For 10 crystals of two elements, I calculated the Fermi velocity, density and volume per atom with PBE+D3(BJ) as implemented in Quantum ESPRESSO. The results are collected in the following table. Note on the mean atomic mass: it follows from the formula and does not depend on the calculations.

| crystal | structure | mean atomic mass (u) | mean Fermi velocity (×10⁵ m/s) | density (g/cm³) | volume per atom (Å³) |
|---|---|---|---|---|---|
| Zn3Au | Cu3Au type | 98.3 | 13.343 | 11.2 | 14.631 |
| MgIn3 | I4/mmm | 92.2 | 12.483 | 6.4 | 24.043 |
| Ag2Hg | P6/mmm | 138.8 | 12.396 | 12.4 | 18.535 |
| LiHg | CsCl type | 103.8 | 12.009 | 10.1 | 17.063 |
| ZnSe2 | CdI2 type | 74.4 | 6.775 | 6.3 | 19.537 |
| HgS | rock salt | 116.3 | 5.596 | 9.4 | 20.623 |
| CuSe | zinc blende | 71.3 | 5.393 | 6.0 | 19.838 |
| LaI2 | I4/mmm | 130.9 | 4.501 | 6.2 | 34.793 |
| GeSe2 | CdI2 type | 76.9 | 3.332 | 5.8 | 22.167 |
| Ba3Sb | Fm-3m | 133.4 | 3.131 | 5.7 | 39.189 |

Zn3Au has the highest Fermi velocity in the table, at 13.343 ×10⁵ m/s, while the lowest Fermi velocity, 3.131 ×10⁵ m/s, belongs to Ba3Sb. The density and the Fermi velocity mostly rise together in this table: a higher density usually goes with a higher Fermi velocity. For LiHg and MgIn3, the trend is reversed: LiHg has the higher density of the two (10.1 g/cm³ and 6.4 g/cm³), but the Fermi velocity of LiHg (12.009 ×10⁵ m/s) is lower than that of MgIn3 (12.483 ×10⁵ m/s). Separating the 3 crystals that contain selenium from the rest gives mean Fermi velocities of 5.167 ×10⁵ m/s and 9.066 ×10⁵ m/s, respectively. A similar density does not imply a similar Fermi velocity, as MgIn3 and ZnSe2 show: their densities are 6.4 g/cm³ and 6.3 g/cm³, their Fermi velocities 12.483 ×10⁵ m/s and 6.775 ×10⁵ m/s.